Mean nearest-neighbour distance, Debye temperature and maximum zone-centre phonon frequency without LO shift across crystals that contain calcium

We calculated the mean nearest-neighbour distance, Debye temperature and maximum zone-centre phonon frequency without LO shift of 14 crystals that contain calcium with PBE, using the unnamed plane-wave code, and collect the values below.

\begin{tabular}{lrrrr}
\hline
crystal & structure & mean nearest-neighbour distance (Å) & elastic Debye temperature (K) & max. phonon at Γ, no LO shift (cm⁻¹) \\
\hline
CaEu & WC type & 3.885 & 140 & 123.5 \\
CaLa2CdAg4 & P4/mmm & 3.191 & 157 & 167.0 \\
Ca2YInTe5 & P2\_1 & 2.984 & 166 & 203.6 \\
Ca3Al2GaSb & Imm2 & 2.868 & 318 & 377.7 \\
CaMgZr2P4 & P4/mmm & 2.692 & 463 & 386.4 \\
CaMgNb2P4 & P4/mmm & 2.603 & 474 & 445.1 \\
SrCa2F6 & I4/mmm & 2.420 & 423 & 390.1 \\
SrCaTa2O6 & P4/mmm & 2.182 & 429 & 673.5 \\
Ca2SnO4 & Pbam & 2.179 & 511 & 582.2 \\
CaNbO3 & cubic perovskite & 2.177 & 528 & 622.8 \\
CaNi3C & Pm-3m & 2.142 & 309 & 479.8 \\
SrCaZr2O6 & Pmm2 & 2.135 & 436 & 738.2 \\
CaLaAl2O6 & Fm-3m & 2.049 & 652 & 755.0 \\
CaBe3O4 & I-42m & 1.750 & 693 & 704.7 \\
\hline
\end{tabular}

The Debye temperature is highest for CaBe3O4 at 693 K and lowest for CaEu at 140 K. In most pairs of crystals, the one with the higher maximum zone-centre phonon frequency without LO shift also has the higher Debye temperature. Compare SrCaTa2O6 and CaMgNb2P4: the maximum zone-centre phonon frequency without LO shift is 673.5 cm⁻¹ for SrCaTa2O6 and 445.1 cm⁻¹ for CaMgNb2P4, while the Debye temperature is 429 K and 474 K. Against the tendency, the Debye temperature of SrCaTa2O6 is lower.